This memo reports mean nearest-neighbour distance, surface energy and minimum direct gap for 7 films with (100) faces that contain fluorine. All values come from PBEsol calculations in GPAW.

| crystal | crystal structure | film | mean nearest-neighbour distance (Å) | surface energy (J/m²) | minimum direct gap (eV) |
|---|---|---|---|---|---|
| ZnPbPF(100) | P4/nmm | 4.0 Å | 2.30 | 0.47 | 1.4 |
| BaCdPF(100) | P4/nmm | 6.4 Å | 2.54 | 0.75 | 0.9 |
| SrBrF(100) | P4/nmm | 4.2 Å | 2.62 | 0.25 | 4.8 |
| PbClF(100) | P4/nmm | 6.1 Å | 2.57 | 0.37 | 3.4 |
| BaIF(100) | P4/nmm | 4.6 Å | 2.85 | 0.24 | 4.1 |
| BaZnAsF(100) | P4/nmm | 4.2 Å | 2.49 | 0.63 | 1.0 |
| SrAgSF(100) | P4/nmm | 4.0 Å | 2.43 | 0.66 | 1.2 |

BaIF(100) tops the table in mean nearest-neighbour distance with 2.85 Å. ZnPbPF(100) sits at the bottom with 2.30 Å. In general, where the mean nearest-neighbour distance is larger, the surface energy is lower. BaCdPF(100) and ZnPbPF(100) go the other way. BaCdPF(100) has the larger mean nearest-neighbour distance, 2.54 Å against 2.30 Å, and still its surface energy is higher, 0.75 J/m² against 0.47 J/m².